Table of density of states near the Fermi level and Fermi velocity for crystals of space group P2/m

Listed below are 6 crystals of space group P2/m together with their density of states near the Fermi level and Fermi velocity, as obtained from calculations with LDA in Quantum ESPRESSO. Structural relaxation had been performed separately, with PBEsol, before the values reported here were computed. The column for mean atomic mass requires no calculation, since it is determined by the chemical formula.

```
crystal   DOS within 0.2 eV of the Fermi level (states/eV per atom)  mean atomic mass (u)  mean Fermi velocity (×10⁵ m/s)
FeNiPdPt                                                       1.10                   104                            2.94
FeCo2Ni                                                        0.90                    58                            2.97
FeNiPt2                                                        0.97                   126                            3.41
TaNbW2                                                         0.66                   160                            6.10
NbMo3                                                          0.50                    95                            7.32
NbW3                                                           0.39                   161                            7.91
```

The data suggest an inverse link between Fermi velocity and density of states near the Fermi level, in the sense that a lower density of states near the Fermi level is mostly found together with a higher Fermi velocity. The trend does not hold for all pairs. The Fermi velocity of FeNiPt2 is higher than that of FeCo2Ni (3.41 ×10⁵ m/s against 2.97 ×10⁵ m/s), but its density of states near the Fermi level is higher (0.97 states/eV per atom against 0.90 states/eV per atom).